**Calculated volume per atom and elastic constant C11 of crystals of space group P-3m1**

Below, 8 crystals of space group P-3m1 are listed together with their volume per atom and elastic constant C11. All values were computed in MACE 0.3.16 with MACE-MPA-0.

| crystal | volume per atom (Å³) | C11 (GPa) |
|---|---|---|
| MnZnTe2 | 24.546 | 65.6 |
| LuIn2BiO6 | 14.775 | 210.8 |
| Al6Ni3Ag | 14.834 | 215.0 |
| TiNb2Ru3 | 15.573 | 239.7 |
| ZrCrN2 | 10.786 | 291.6 |
| CrRe2 | 14.238 | 350.1 |
| Zr3HfRu2N6 | 11.722 | 362.3 |
| Hf5TiC2N4 | 11.607 | 478.1 |

Volume per atom and elastic constant C11 are negatively correlated in this set: crystals whose volume per atom is larger mostly have a lower elastic constant C11. This does not apply to every pair. TiNb2Ru3 has a larger volume per atom than LuIn2BiO6 (15.573 Å³ and 14.775 Å³) and nevertheless a higher elastic constant C11 (239.7 GPa and 210.8 GPa). Averaged over the 3 crystals that contain nitrogen, the volume per atom is 11.372 Å³. For the remaining crystals the mean is 16.793 Å³. No crystal in the table exceeds the volume per atom of MnZnTe2 (24.546 Å³), and none falls below that of ZrCrN2 (10.786 Å³).

These calculations say nothing about whether all of the crystals can be made, and some exist only on paper.